Computed maximum zone-centre phonon frequency without LO shift, minimum optical phonon frequency and effective hole mass for crystals of space group C2/m

The table lists the maximum zone-centre phonon frequency without LO shift, minimum optical phonon frequency and effective hole mass of 8 crystals of space group C2/m, calculated with PBE in Quantum ESPRESSO. Unlike the other columns, the mean atomic mass comes from the formula, not from the calculations.

```
crystal    max. phonon at Γ, no LO shift (cm⁻¹)  mean atomic mass (u)  min. optical phonon at Γ (cm⁻¹)  hole mass (mₑ)
MgSiO3                                      968                 20.08                            163.6            2.71
YAlN2                                       786                 35.98                            150.5            1.07
Sc3InN4                                     597                 38.21                            127.9            0.59
ScInN2                                      566                 46.95                            118.7            0.76
Li2ScBiS4                                   306                 49.51                             72.2            0.70
Bi4PClO4                                    477                 96.63                            -26.8            0.57
RbKLa2Te4                                   139                114.10                             51.6            0.51
GePbI4                                       91                131.24                            -82.9            0.70
```

No crystal in the table exceeds MgSiO3 in effective hole mass, at 2.71 mₑ, and none falls below RbKLa2Te4, at 0.51 mₑ. The effective hole mass broadly decreases as the mean atomic mass increases across the table. GePbI4 is an exception: its mean atomic mass is higher than that of Bi4PClO4 (131.24 u against 96.63 u), yet its effective hole mass is larger (0.70 mₑ against 0.57 mₑ). Where the table reports a negative phonon frequency, the mode is in fact imaginary, and the structure cannot be stable in this arrangement.